# Computed density, volume per atom and elastic constant C13 of crystals of space group P-6m2

The table lists 14 crystals of space group P-6m2. For each, it gives the density, volume per atom and elastic constant C13. The values were calculated with r2SCAN in VASP 6.6.1.

```
crystal    density (g/cm³)  volume per atom (Å³)  C13 (GPa)
TaMoN2              12.061                 10.49      218.0
InAg3                9.657                 18.85       67.5
NbMoN2               8.590                 10.48      213.0
CuAgBi2O4            7.599                 17.85       92.2
Ga2CuAgO4            6.767                 11.50       92.7
Sn2SbBr              5.682                 32.08       27.9
Y2CuAgO4             5.389                 15.92       84.9
Sn2SbCl              5.356                 30.58       31.2
BaAlGe               4.613                 28.43       21.3
KSn2AsBr2            4.538                 31.18       23.3
SiSn                 4.494                 27.12       22.8
Y4As2S3              4.337                 25.60       31.2
KSnPBr2              3.620                 31.98       15.7
SiC                  3.044                 10.94       26.2
```

- The elastic constant C13 ranged from 15.7 GPa for KSnPBr2 to 218.0 GPa for TaMoN2.
- We saw a tendency in the table. Where the elastic constant C13 was higher, the density was mostly higher too.
- Ga2CuAgO4 went against this. Its elastic constant C13 was higher than that of InAg3 (92.7 GPa against 67.5 GPa). Yet its density was lower: 6.767 g/cm³ against 9.657 g/cm³.
- Likewise, Y4As2S3 did not follow the pattern when set against BaAlGe. Its elastic constant C13 was higher: 31.2 GPa compared with 21.3 GPa. Its density was nevertheless lower: 4.337 g/cm³ compared with 4.613 g/cm³.
- The 5 crystals that contain tin had a mean elastic constant C13 of 24.2 GPa. The others averaged 94.1 GPa.